Below are formation energy and bulk modulus for 19 crystals of three elements. The values were computed with PET-OMat-S, using UPET 0.3.1.

| crystal | structure | formation energy (eV/atom) | bulk modulus (GPa) |
|---|---|---|---|
| VFeBi | half-Heusler | 0.24 | 144.1 |
| TlIr2Ge2 | P-3m1 | 0.09 | 132.8 |
| Cr2Fe2Ni | Fmm2 | 0.04 | 176.3 |
| SiGe2Pb | P3m1 | 0.25 | 46.6 |
| In4CoPd | P4/mmm | -0.15 | 78.2 |
| Zr3C2N | P-31m | -1.08 | 221.2 |
| SiSn2Pb | Cm | 0.21 | 37.9 |
| Cs3As2I9 | P-3m1 | -0.95 | 6.1 |
| FeMoB8 | C2/m | -0.11 | 258.1 |
| Al2PtIr | P4/mmm | -0.94 | 200.2 |
| HfAlPd6 | P4/mmm | -0.77 | 165.6 |
| Na6GeTe | P-6m2 | -0.35 | 16.3 |
| MnFeB | Ima2 | -0.34 | 166.2 |
| Al4Ni3Ru | Im-3m | -0.68 | 171.3 |
| Pb4SeS3 | Pm-3m | -0.55 | 48.4 |
| Si6SnC7 | R3m | -0.03 | 186.2 |
| Ti4Pd7Ge6 | Im-3m | -0.52 | 139.5 |
| MgZnSe2 | R3m | -0.97 | 49.2 |
| Fe4Co3Pd | P4/mmm | 0.00 | 169.8 |

Of the crystals listed, FeMoB8 has the highest bulk modulus and Cs3As2I9 the lowest. No clear connection between bulk modulus and formation energy is apparent here. Al4Ni3Ru and Fe4Co3Pd have nearly the same bulk modulus (171.3 GPa and 169.8 GPa) but clearly different formation energies (-0.68 eV/atom and 0.00 eV/atom).